### Change in volume per atom and distance to the site's neighbours across point defects in crystals that contain silicon

The values in this table are change in volume per atom and distance to the site's neighbours for 15 point defects in crystals that contain silicon, calculated in VASP at the PBEsol level.

```json
[
  {"crystal": "Co3NiSi8", "crystal structure": "Pm-3m", "defect": "12.5% As", "change in volume (%)": 2.8, "mean distance to neighbours (Å)": 2.36},
  {"crystal": "LaCu2Si2", "crystal structure": "I4/mmm", "defect": "25% Pd", "change in volume (%)": 2.1, "mean distance to neighbours (Å)": 2.44},
  {"crystal": "W3MoSi8", "crystal structure": "P2/m", "defect": "12.5% As", "change in volume (%)": 2.0, "mean distance to neighbours (Å)": 2.65},
  {"crystal": "Si3C", "crystal structure": "R3m", "defect": "Al-doped, cell of 28 atoms", "change in volume (%)": 1.7, "mean distance to neighbours (Å)": 2.12},
  {"crystal": "SiC", "crystal structure": "wurtzite", "defect": "P-doped, −0.75% biaxial strain in the (0001) plane, cell of 36 atoms", "change in volume (%)": 1.6, "mean distance to neighbours (Å)": 2.15},
  {"crystal": "Si3SnC4", "crystal structure": "P3m1", "defect": "Bi-doped, cell of 32 atoms", "change in volume (%)": 1.4, "mean distance to neighbours (Å)": 2.22},
  {"crystal": "Si", "crystal structure": "diamond", "defect": "Cl-doped, cell of 32 atoms", "change in volume (%)": 1.2, "mean distance to neighbours (Å)": 2.68},
  {"crystal": "Si4GeC", "crystal structure": "Pm", "defect": "Ga-doped, cell of 36 atoms", "change in volume (%)": 0.8, "mean distance to neighbours (Å)": 2.04},
  {"crystal": "LaIrSi3", "crystal structure": "I4mm", "defect": "6.67% Al", "change in volume (%)": 0.7, "mean distance to neighbours (Å)": 2.61},
  {"crystal": "Si3Ge2Sn", "crystal structure": "P3m1", "defect": "25% Pb", "change in volume (%)": 0.7, "mean distance to neighbours (Å)": 2.61},
  {"crystal": "HfSi2", "crystal structure": "Cmcm", "defect": "25% Zr", "change in volume (%)": 0.7, "mean distance to neighbours (Å)": 2.78},
  {"crystal": "PdPtSi2", "crystal structure": "Pmc2_1", "defect": "6.25% Ge", "change in volume (%)": 0.6, "mean distance to neighbours (Å)": 2.64},
  {"crystal": "Si2Sn", "crystal structure": "P3m1", "defect": "4.17% Al", "change in volume (%)": 0.4, "mean distance to neighbours (Å)": 2.55},
  {"crystal": "NiRuSi2", "crystal structure": "P2_1", "defect": "12.5% Fe", "change in volume (%)": -1.1, "mean distance to neighbours (Å)": 2.58},
  {"crystal": "Hf5SiN8", "crystal structure": "F-43m", "defect": "20% Al", "change in volume (%)": -4.0, "mean distance to neighbours (Å)": 2.12}
]
```

The distance to the site's neighbours does not say much about the change in volume per atom here. The two do not follow any clear pattern.